Calculated minimum direct gap and volume per atom of crystals of space group P3m1

The following table collects minimum direct gap and volume per atom for 9 crystals of space group P3m1. These are calculated values, obtained with r2SCAN using the unnamed code. Unlike the other columns, the mean atomic mass does not come from the calculations but from the formula of each crystal.

| crystal | mean atomic mass (u) | minimum direct gap (eV) | volume per atom (Å³) |
|---|---|---|---|
| GaAlSb2 | 85.06 | 0.60 | 29.149 |
| AlInAs2 | 72.91 | 0.86 | 25.600 |
| GaAlAs2 | 61.64 | 1.30 | 22.822 |
| MgSn2O3 | 51.62 | 1.76 | 18.582 |
| MgCd2O3 | 49.52 | 0.31 | 14.817 |
| AlBAs2 | 46.91 | 0.33 | 18.161 |
| GaAlP2 | 39.66 | 1.98 | 20.416 |
| MgZn2O3 | 33.84 | 1.70 | 11.811 |
| Si4SnC5 | 29.11 | 2.70 | 11.419 |

The volume per atom ranges from 11.419 Å³ for Si4SnC5 to 29.149 Å³ for GaAlSb2. Crystals with a higher mean atomic mass tend to have a larger volume per atom as well. The tendency is not without exceptions. Compare MgCd2O3 with GaAlP2: the mean atomic mass of MgCd2O3, 49.52 u, is higher than the 39.66 u of GaAlP2, and yet the volume per atom of MgCd2O3, 14.817 Å³, is smaller than that of GaAlP2, 20.416 Å³. A clear trend appears in GaAlP2 20.416 Å³, GaAlAs2 22.822 Å³, GaAlSb2 29.149 Å³, where only one element changes down a group: the volume per atom increases from each crystal to the next. The mean volume per atom is 23.230 Å³ for the 5 crystals that contain aluminium, and 14.157 Å³ for those that do not.